The birefringence and electronic permittivity of crystals of space group R-3 that contain oxygen

Using r2SCAN+D3(BJ) in the unnamed code, we obtain the birefringence and electronic permittivity of 10 crystals of space group R-3 that contain oxygen. The table below lists the results. A relaxation with r2SCAN provides the crystal structures used here. We take the mean atomic mass directly from the formula rather than from the calculations.

| crystal | mean atomic mass (u) | birefringence, extraordinary less ordinary index | electronic relative permittivity |
|---|---|---|---|
| ScAl3O6 | 22 | -0.11 | 3.32 |
| Al3GaO6 | 25 | -0.07 | 3.16 |
| MgGeO3 | 29 | -0.08 | 3.38 |
| Al3InO6 | 29 | -0.10 | 3.25 |
| ZnGeO3 | 37 | -0.04 | 4.01 |
| MgSnO3 | 38 | -0.09 | 3.57 |
| MgHfO3 | 50 | -0.14 | 3.71 |
| HfZnO3 | 58 | -0.12 | 4.33 |
| SrHfO3 | 63 | -0.09 | 3.63 |
| HfCdO3 | 68 | -0.08 | 4.29 |

The electronic permittivity ranges from 3.16 for Al3GaO6 to 4.33 for HfZnO3. Crystals with a higher electronic permittivity tend to have a higher mean atomic mass as well, though the relation is not strict. ZnGeO3 and SrHfO3 go against this tendency: ZnGeO3 has the higher electronic permittivity (4.01 against 3.63), yet its mean atomic mass is lower (37 u against 63 u). The 3 crystals that contain aluminium have a mean electronic permittivity of 3.24, the others a mean of 3.85.